Computed values of maximum atomic spin moments, crystals of three elements

For 11 crystals of three elements, we calculated the maximum atomic spin moments with rSCAN, using VASP 6.6.1. The results are collected in the following table. All calculations start from structures relaxed beforehand with r2SCAN. The mean atomic mass in the table is not a calculated result. It follows directly from the formula.

| crystal | structure | max. spin moment of an atom (μB) | mean atomic mass (u) |
|---|---|---|---|
| FeSbO4 | Cmmm | 4.136 | 40 |
| Fe3SO6 | R3 | 3.832 | 30 |
| Mn2Ni5Pt | P4/mmm | 3.710 | 75 |
| MnNi2O4 | spinel | 3.666 | 34 |
| Fe2TeSe6 | P4_2/mnm | 2.929 | 79 |
| CrPO4 | Cmcm | 2.859 | 24 |
| Cr2NiO4 | spinel | 2.835 | 32 |
| FeGePb | Pbcm | 2.679 | 112 |
| RbNiCl3 | P6_3/mmc | 1.566 | 50 |
| Ca2OsO4 | Cmce | 1.511 | 48 |
| TiVO4 | I4_1md | 1.050 | 27 |

The maximum atomic spin moment is largest for FeSbO4 (4.136 μB) and smallest for TiVO4 (1.050 μB). Knowing the maximum atomic spin moment of a crystal here does not tell you much about its mean atomic mass. Averaged over the 4 crystals that contain iron, the maximum atomic spin moment is 3.394 μB. For the remaining crystals the mean is 2.457 μB.